For 18 films that contain ruthenium, the table gives the work function and surface energy. These are calculated values, obtained with PBEsol in GPAW.

| crystal | crystal structure | film | work function (eV) | surface energy (J/m²) |
|---|---|---|---|---|
| TiRuO4(100) | Cmmm | 6.5 Å | 5.77 | 1.0 |
| ZrRuP(10-10) | P-62m | 11.1 Å | 3.56 | 2.6 |
| GaRu3(0001) | P6_3/mmc | 10.8 Å | 4.84 | 1.9 |
| NbAlCoRu(110) | P4mm | 6.5 Å | 4.64 | 2.1 |
| LaRu2P2(101) | I4/mmm | 11.3 Å | 4.69 | 1.7 |
| TiRuGe(001) | P4/nmm | 6.1 Å | 3.79 | 1.1 |
| Y3Ru(010) | Pnma | 4.5 Å | 2.80 | 1.0 |
| CuRuBC(010) | Amm2 | 3.5 Å | 4.84 | 2.0 |
| Ru2Si(001) | Pnma | 3.7 Å | 4.56 | 2.7 |
| Al6CoNiRu(11-20) | P3m1 | 4.0 Å | 4.36 | 1.7 |
| Rh5Ru(100) | C2/m | 17.0 Å | 5.09 | 2.7 |
| ZrRu(110) | CsCl type | 6.9 Å | 4.40 | 2.4 |
| PtRu(110) | P4/mmm | 11.4 Å | 5.38 | 2.8 |
| Zr3Ru2MoSi3(010) | Amm2 | 17.7 Å | 4.01 | 2.7 |
| RuAs(001) | Pnma | 6.3 Å | 4.99 | 1.7 |
| NiRuGe2(001) | P2_1/m | 18.9 Å | 4.55 | 1.8 |
| TiNbRu2(110) | P4/mmm | 8.6 Å | 4.54 | 2.5 |
| CoNiRuGe6(110) | Imm2 | 13.1 Å | 4.70 | 1.0 |

Knowing the work function of a crystal here tells you little about its surface energy.